**Table of formation energy, mean nearest-neighbour distance and density for crystals that contain calcium**

Calculations with PET-MAD-S 1.6 in UPET gave formation energy, mean nearest-neighbour distance and density for 10 crystals that contain calcium. The table collects the results. The mean atomic mass is taken from the formula, not from the calculations.

```
crystal	formation energy (eV/atom)	mean atomic mass (u)	mean nearest-neighbour distance (Å)	density (g/cm³)
CaGe6N8 (Imm2)	-0.3211	39	1.8588	4.750
CaMgF4 (Cmmm)	-3.9805	23	2.0385	2.919
CaMgF4 (Pmn2_1)	-3.9370	23	2.0905	3.508
Ca2WN2 (C2/m)	-0.8568	58	2.1096	5.952
Ca4NbAsS8 (C2/m)	-1.4982	42	2.5482	2.963
CaCu5 (F-43m)	-0.0383	60	2.6008	6.929
Ca2Y2P2C (P-6m2)	-0.8058	47	2.6514	3.186
CaSbBr (Fdd2)	-1.0033	81	2.9385	4.225
CaSe (rock salt)	-2.3251	60	2.9718	3.766
RbCaAs (P4/nmm)	-1.0458	67	3.1458	3.172
```

Of the crystals in the table, CaCu5 has the highest formation energy, at -0.0383 eV/atom. The lowest formation energy belongs to CaMgF4 (Cmmm), at -3.9805 eV/atom. The table shows a tendency. As the density grows, the formation energy mostly grows as well. One exception is CaMgF4 (Pmn2_1). Its density of 3.508 g/cm³ exceeds the 2.963 g/cm³ of Ca4NbAsS8. Its formation energy, -3.9370 eV/atom, is nevertheless lower than the -1.4982 eV/atom of Ca4NbAsS8. CaSbBr and Ca2Y2P2C form another exception. CaSbBr has the higher density of the two, at 4.225 g/cm³ against 3.186 g/cm³. Its formation energy, however, is lower than that of Ca2Y2P2C, at -1.0033 eV/atom against -0.8058 eV/atom.